I ran G0W0@PBE calculations in ABINIT for 16 crystals that contain calcium, and the table gives the resulting band gaps. All structures had been relaxed with PBE first, and the calculations here were done on those. The mean atomic mass was derived from the formula rather than from the runs.

| crystal | structure | mean atomic mass (u) | band gap (eV) |
|---|---|---|---|
| CaMgF4 | Cmmm | 23.40 | 10.5 |
| SrCaF4 | P4/mmm | 33.95 | 10.0 |
| CaCl2 | Pnnm | 36.99 | 8.2 |
| CaCl2 | rutile | 36.99 | 8.2 |
| CsCaCl3 | cubic perovskite | 55.87 | 7.8 |
| CaO | rock salt | 28.04 | 5.8 |
| CaHfO3 | cubic perovskite | 53.31 | 5.0 |
| CaHI | P6_3/mmc | 56.00 | 4.3 |
| CaTiO3 | P4mm | 27.19 | 4.3 |
| CaSe | rock salt | 59.52 | 3.7 |
| CaHfSO2 | P4/mmm | 56.53 | 3.6 |
| K2Ca2AsP | P4mm | 44.04 | 2.1 |
| CaMgAsI | Pmm2 | 66.55 | 2.0 |
| CaMgAsBr | Pmm2 | 54.80 | 1.9 |
| Ca3SbAs | Pmm2 | 63.38 | 1.5 |
| CaCd2As2 | P-3m1 | 82.95 | 0.6 |

The band gap and the mean atomic mass tended to move in opposite directions: where the band gap was larger, the mean atomic mass was mostly lower. One exception was CaSe: its band gap was larger than that of CaMgAsBr (3.7 eV against 1.9 eV), yet its mean atomic mass was higher (59.52 u against 54.80 u).